Here we look at 6 crystals of space group Pmna. For each of them the table gives the lattice parameter a, band gap and density, calculated with PBE in VASP 6.6.1. With PBE, calculated band gaps tend to come out smaller than the measured values.

| crystal | a (Å) | band gap (eV) | density (g/cm³) |
|---|---|---|---|
| SrGaSi | 4.507 | 0.0 | 4.224 |
| SiGe | 3.964 | 0.5 | 3.808 |
| CdPdO2 | 5.553 | 0.8 | 7.129 |
| MgPdO2 | 5.403 | 0.9 | 5.451 |
| ZnPdO2 | 5.374 | 0.9 | 6.728 |
| Sr2ZrHfO6 | 5.846 | 3.7 | 6.392 |

If we compare the lattice parameter a with the band gap, we see a general tendency for a larger lattice parameter a to come with a larger band gap. The tendency is not without exceptions. Compare CdPdO2 with ZnPdO2: the lattice parameter a of CdPdO2, 5.553 Å, is larger than the 5.374 Å of ZnPdO2, and yet the band gap of CdPdO2, 0.8 eV, is smaller than that of ZnPdO2, 0.9 eV. The band gap ranges from 0.0 eV for SrGaSi to 3.7 eV for Sr2ZrHfO6.